Computed c-axis Drude plasma energy, product of resistivity and mean free path and minimum optical phonon frequency for crystals that contain niobium

This table holds c-axis Drude plasma energy, product of resistivity and mean free path and minimum optical phonon frequency for 19 crystals that contain niobium, all calculated in VASP 6.6.1 at the PBEsol level.

| crystal | c-axis Drude plasma energy (eV) | resistivity × mean free path (×10⁻¹⁶ Ω m²) | min. optical phonon at Γ (cm⁻¹) |
|---|---|---|---|
| TiNbGe (P3m1) | 1.412 | 14.556 | 88.93 |
| Ta3Nb (P4/mmm) | 8.886 | 4.216 | 99.66 |
| Ta3Nb2 (I4/mmm) | 8.264 | 4.269 | 64.21 |
| MgNbPt2 (P4/mmm) | 5.572 | 12.551 | 92.19 |
| TiNb3 (P4/mmm) | 6.761 | 4.575 | 101.00 |
| TiNbPtRu (P4mm) | 2.257 | 18.338 | 91.60 |
| NbWMo2 (P4/mmm) | 7.776 | 7.431 | 151.07 |
| TiNbCu (P4/nmm) | 3.696 | 7.992 | 103.55 |
| TiNbGe2 (R-3m) | 3.182 | 13.548 | 170.05 |
| Ta2NbRu3 (P4/mmm) | 4.167 | 10.695 | 68.72 |
| HfNbCN (P3m1) | 4.356 | 24.927 | 164.86 |
| Nb2CuRu (P4mm) | 4.091 | 12.378 | 147.86 |
| Ti2NbCN2 (I4/mmm) | 4.265 | 8.263 | 208.50 |
| TaNb2C3 (P-3m1) | 7.153 | 7.823 | 125.20 |
| Ta2NbC3 (I4/mmm) | 4.398 | 8.841 | 136.53 |
| Nb2Cr2CN (P4mm) | 3.360 | 10.031 | 151.49 |
| TiNbC2 (P-3m1) | 4.077 | 11.720 | 100.42 |
| NbRu2Mo (P4mm) | 3.094 | 7.949 | 112.76 |
| HfNbC2 (R-3m) | 5.893 | 10.532 | 154.23 |

- The highest minimum optical phonon frequency in the table belongs to Ti2NbCN2 (208.50 cm⁻¹), the lowest to Ta3Nb2 (64.21 cm⁻¹).
- Within these crystals, minimum optical phonon frequency says little about product of resistivity and mean free path.
- Averaged over the 3 crystals that contain nitrogen, minimum optical phonon frequency is 174.95 cm⁻¹. Over the remaining crystals it is 113.00 cm⁻¹.